## Screening of crystals that contain boron by volume per atom and density of states near the Fermi level

Using SIESTA 5.4.2 with revPBE, we computed the volume per atom and density of states near the Fermi level for a set of 6 crystals that contain boron, listed in the table that follows. The mean atomic mass in the table is not a calculated result but follows directly from each formula.

| crystal | structure | volume per atom (Å³) | mean atomic mass (u) | DOS within 0.2 eV of the Fermi level (states/eV per atom) |
|---|---|---|---|---|
| AlBPN | Cm | 12.3 | 20.7 | 0.132 |
| CrB | I4_1/amd | 8.4 | 31.4 | 0.546 |
| InBP2 | P3m1 | 18.9 | 46.9 | 0.079 |
| FeNiMo4B4 | C2/m | 10.5 | 54.2 | 0.489 |
| GaBSb2 | P3m1 | 24.8 | 81.0 | 0.068 |
| FeNiW4B4 | C2/m | 10.5 | 89.3 | 0.406 |

At the top of the range, the density of states near the Fermi level of CrB is highest, at 0.546 states/eV per atom. At the bottom sits GaBSb2, with 0.068 states/eV per atom. The density of states near the Fermi level and the volume per atom pull in opposite directions. A higher density of states near the Fermi level usually means a smaller volume per atom.

Since revPBE usually gives slightly larger volumes than measured, the densities it gives are slightly too low.